**Crystals that contain aluminium: effective electron mass and mean nearest-neighbour distance**

We calculated the effective electron mass and mean nearest-neighbour distance of 7 crystals that contain aluminium with PBE+D3(BJ), using VASP, and collected the results in the table below. The mean atomic mass comes straight from the formula, not from the calculations.

\begin{tabular}{lrrrr}
\hline
crystal & structure & electron mass (mₑ) & mean atomic mass (u) & mean nearest-neighbour distance (Å) \\
\hline
Al3GaB4N8 & Pmm2 & 0.627 & 19.12 & 1.577 \\
Al2Ga3B3N8 & Pmm2 & 0.388 & 25.48 & 1.625 \\
Al3B3As2N4 & Amm2 & 0.401 & 26.60 & 1.635 \\
AlB3P2N2 & P2\_1/m & 0.556 & 18.67 & 1.715 \\
Ga3AlN4 & Pmm2 & 0.183 & 36.52 & 1.828 \\
Li3Al2GaS6 & C2 & 0.265 & 28.07 & 2.316 \\
Al2SbAs & P3m1 & 0.108 & 62.66 & 2.516 \\
\hline
\end{tabular}

The range of effective electron mass runs from 0.108 mₑ for Al2SbAs up to 0.627 mₑ for Al3GaB4N8. Where the mean atomic mass is higher, the effective electron mass is usually smaller. Al3GaB4N8 and AlB3P2N2 go against this. Al3GaB4N8 has the higher mean atomic mass (19.12 u against 18.67 u), yet its effective electron mass is larger (0.627 mₑ against 0.556 mₑ).